Table of effective hole mass, density and mean nearest-neighbour distance for crystals that contain aluminium

Listed here are 12 crystals that contain aluminium with their effective hole mass, density and mean nearest-neighbour distance, all calculated with PBE using VASP 6.6.1.

| crystal | hole mass (mₑ) | density (g/cm³) | mean nearest-neighbour distance (Å) |
|---|---|---|---|
| Al2SnPbO6 (Imm2) | 1.7 | 7.152 | 1.9754 |
| YAlO3 (R-3) | 1.8 | 4.723 | 1.9827 |
| YAl3P3N (Cm) | 0.5 | 2.896 | 2.1842 |
| Al3BP4 (Cm) | 0.4 | 2.428 | 2.1923 |
| Y2Sc3AlIn2N8 (Pmm2) | 0.5 | 5.703 | 2.2593 |
| LuAlCdC2 (P-4m2) | 0.6 | 6.910 | 2.3323 |
| GaAlP2 (Pmc2_1) | 0.3 | 3.155 | 2.3795 |
| Al5GaAs3P3 (Cm) | 0.3 | 3.261 | 2.4109 |
| SrAlInS4 (Ama2) | 1.0 | 3.337 | 2.4247 |
| AlGa5As6 (Cm) | 0.1 | 4.818 | 2.4852 |
| Al2SbAs (Pca2_1) | 0.2 | 3.902 | 2.5384 |
| Al2GaSb3 (P3m1) | 0.1 | 4.485 | 2.6946 |

On the whole, a larger mean nearest-neighbour distance goes with a smaller effective hole mass. Compare SrAlInS4 with Al3BP4: the mean nearest-neighbour distance is 2.4247 Å for SrAlInS4 and 2.1923 Å for Al3BP4, so larger for SrAlInS4, whereas the effective hole mass of SrAlInS4, 1.0 mₑ, is larger than that of Al3BP4, 0.4 mₑ.